Crystals that contain aluminium compared by minimum direct gap, formation energy and volume per atom

For 6 crystals that contain aluminium, the table gives minimum direct gap, formation energy and volume per atom as calculated with revPBE in VASP 6.6.1. revPBE usually gives volumes slightly larger than measured, and so densities slightly too low.

| crystal | minimum direct gap (eV) | formation energy (eV/atom) | volume per atom (Å³) |
|---|---|---|---|
| VAlC2 (R3m) | 1.433 | 0.0867 | 12.1 |
| Al2SbAs (P-4m2) | 0.716 | -0.3073 | 27.2 |
| AlBAsN (R3m) | 0.562 | -0.4852 | 12.8 |
| AlN (wurtzite) | 3.983 | -1.2818 | 10.8 |
| ScAlN2 (C2/m) | 1.718 | -1.3029 | 10.3 |
| YSc2AlN4 (I4/mmm) | 0.456 | -1.3763 | 11.9 |

As a rule, a larger volume per atom goes with a higher formation energy in this table. Compare Al2SbAs with VAlC2: Al2SbAs has the larger volume per atom, 27.2 Å³ against 12.1 Å³, and still its formation energy (-0.3073 eV/atom) is lower than that of VAlC2 (0.0867 eV/atom).